We used SevenNet with SevenNet-l3i5 to calculate the density, volume per atom and formation energy of 12 crystals of four elements. The table shows what came out. Only the mean atomic mass is not a calculated result here. It follows from the formula alone.

```
crystal	density (g/cm³)	mean atomic mass (u)	volume per atom (Å³)	formation energy (eV/atom)
LaYSc2O6 (P3m1)	5.124	41.4	13.408	-3.378
BaSrTi2O6 (Cm)	5.348	41.7	12.938	-3.118
BaHfAl2O6 (Imm2)	6.898	46.6	11.213	-2.920
ZrHfSn2O8 (P-1)	6.850	52.9	12.830	-2.504
HfTiPb2O6 (P4mm)	8.795	73.7	13.911	-2.443
NiPd2RuSi4 (Pm)	7.148	60.6	14.082	-0.545
HfTa2W2C5 (Imm2)	14.365	96.8	11.191	-0.395
AlGaIn2As4 (Cm)	4.886	78.3	26.596	-0.326
GePbSeS (P4/mmm)	6.375	97.7	25.455	-0.285
Ge4Te2SeS (Pmm2)	5.223	82.1	26.098	-0.135
Ni3Ag2PdSn2 (Pm)	9.774	92.0	15.623	-0.112
AlCuWMo (F-43m)	10.384	92.6	14.804	0.129
```

Of all the crystals in the table, AlGaIn2As4 has the largest volume per atom (26.596 Å³) and HfTa2W2C5 the smallest (11.191 Å³). When we compare the volume per atom with the formation energy, we see that a larger volume per atom usually comes with a higher formation energy. LaYSc2O6 and HfTa2W2C5 depart from this pattern. The volume per atom is larger for LaYSc2O6 (13.408 Å³) than for HfTa2W2C5 (11.191 Å³), yet the formation energy of LaYSc2O6, at -3.378 eV/atom, is lower than the -0.395 eV/atom found for HfTa2W2C5. The 4 crystals that contain hafnium have a mean volume per atom of 12.286 Å³, compared with 18.625 Å³ for the others. These results do not tell us if all the crystals can be made in practice. Some of them have only been described on paper.